## Defect formation energy and maximum shift of a host atom for a set of oxygen interstitials

For 10 oxygen interstitials, we calculated the defect formation energy and maximum shift of a host atom using SevenNet-0 as implemented in SevenNet, and the results are collected here.

| crystal | crystal structure | defect | defect formation energy (eV) | max. shift of a host atom (Å) |
|---|---|---|---|---|
| YbSi | Cmcm | O interstitial, cell of 33 atoms | -4.5 | 0.41 |
| SrGa2 | P6/mmm | O interstitial, cell of 25 atoms | -3.4 | 0.41 |
| AlSb | zinc blende | O interstitial, cell of 55 atoms | -1.5 | 0.59 |
| Al3Pt2 | P-3m1 | O interstitial, cell of 31 atoms | -1.0 | 0.47 |
| Pb3SeS2 | P-3m1 | O interstitial, cell of 37 atoms | -0.6 | 0.45 |
| PtSi | Pnma | O interstitial, cell of 33 atoms | -0.4 | 0.39 |
| NaLi3S2 | Fd-3m | O interstitial, cell of 25 atoms | 0.1 | 0.55 |
| MgZn3Cd2O6 | Cm | O interstitial, cell of 37 atoms | 0.9 | 0.84 |
| MgTiTa2O8 | P2 | O interstitial, cell of 25 atoms | 2.0 | 0.63 |
| Al2O3 | R-3c | O interstitial, cell of 41 atoms | 3.2 | 0.73 |

As a general tendency, the defect formation energy is higher in crystals whose maximum shift of a host atom is larger. The O interstitial in AlSb and the O interstitial in PtSi go against this trend: the O interstitial in AlSb has the larger maximum shift of a host atom of the two (0.59 Å against 0.39 Å), yet its defect formation energy is lower (-1.5 eV against -0.4 eV). The maximum shift of a host atom ranges from 0.39 Å for the O interstitial in PtSi to 0.84 Å for the O interstitial in MgZn3Cd2O6. The 3 crystals that contain oxygen have a mean maximum shift of a host atom of 0.73 Å, compared with 0.47 Å for the rest. The defects carry no charge, and their energies are taken relative to the pure elements as the source and sink of atoms.